Below are 10 crystals that contain sulfur. For each, the band gap, effective hole mass and effective electron mass were calculated. The calculations used PBE in SIESTA. The geometries were not relaxed in these runs. They had been relaxed with PBEsol before.

| crystal | structure | band gap (eV) | hole mass (mₑ) | electron mass (mₑ) |
|---|---|---|---|---|
| AlGaIn2S6 | P-6m2 | 0.4 | 1.006 | 0.093 |
| Sc2SO2 | P6_3/mmc | 2.0 | 0.898 | 0.800 |
| ZnHgS2 | P2 | 0.6 | 0.734 | 0.126 |
| NaGaS2 | I-42d | 2.8 | 0.638 | 0.291 |
| Mg2Zn2CdS5 | R3m | 2.0 | 0.599 | 0.200 |
| Ga2S3 | R-3c | 0.5 | 0.568 | 0.075 |
| RbLuS2 | R-3m | 2.1 | 0.489 | 0.475 |
| CrAuS2 | R-3m | 0.6 | 0.453 | 0.550 |
| Zn5Te2S3 | C2 | 1.8 | 0.343 | 0.138 |
| Mg2Zn2Te3S | Pm | 0.8 | 0.339 | 0.146 |

The band gap tends to follow the effective electron mass. It is mostly larger where the effective electron mass is larger. CrAuS2 and Mg2Zn2CdS5 break the tendency. With 0.550 mₑ, the effective electron mass of CrAuS2 is larger than the 0.200 mₑ of Mg2Zn2CdS5. Its band gap, 0.6 eV, is smaller than the 2.0 eV of Mg2Zn2CdS5. In band gap, NaGaS2 leads the table with 2.8 eV. AlGaIn2S6 comes last with 0.4 eV.